We calculated the mean nearest-neighbour distance, density and formation energy of 12 crystals of space group Amm2 that contain boron with MACE-MPA-0 in MACE. The table reports the results. No calculation enters the mean atomic mass. It is derived from the formula of each crystal.

```
crystal	mean nearest-neighbour distance (Å)	density (g/cm³)	formation energy (eV/atom)	mean atomic mass (u)
CrWB2	2.023	11.467	-0.459	64.36
In2W2BC	2.353	11.325	0.309	103.36
Pt3Ge3BC	2.190	9.643	0.342	103.24
Fe2CoMo3B3	2.219	8.890	-0.357	54.54
CuRuBC	1.895	8.415	0.405	46.86
FeNiB2	1.952	7.221	-0.266	34.04
TiNbB2	2.119	6.099	-0.847	40.60
GaInB2N4	1.736	5.786	-0.225	32.77
Al3BSb2As2	2.370	4.286	-0.042	60.64
K3TaNb2B2O12	1.863	4.239	-2.686	34.88
Ga3BP3N	2.009	4.238	-0.224	40.86
NaBO2	1.606	2.368	-2.190	16.45
```

The mean nearest-neighbour distance broadly follows the mean atomic mass. CrWB2 and Fe2CoMo3B3 form an exception. The mean atomic mass of CrWB2 (64.36 u) is higher than that of Fe2CoMo3B3 (54.54 u). Even so, the mean nearest-neighbour distance of CrWB2 (2.023 Å) is smaller than that of Fe2CoMo3B3 (2.219 Å). At 2.370 Å, the mean nearest-neighbour distance of Al3BSb2As2 is the largest in the table. At the other end stands NaBO2, with 1.606 Å.

Whether each of these crystals can actually be made is not settled by such calculations. Some are known only on paper.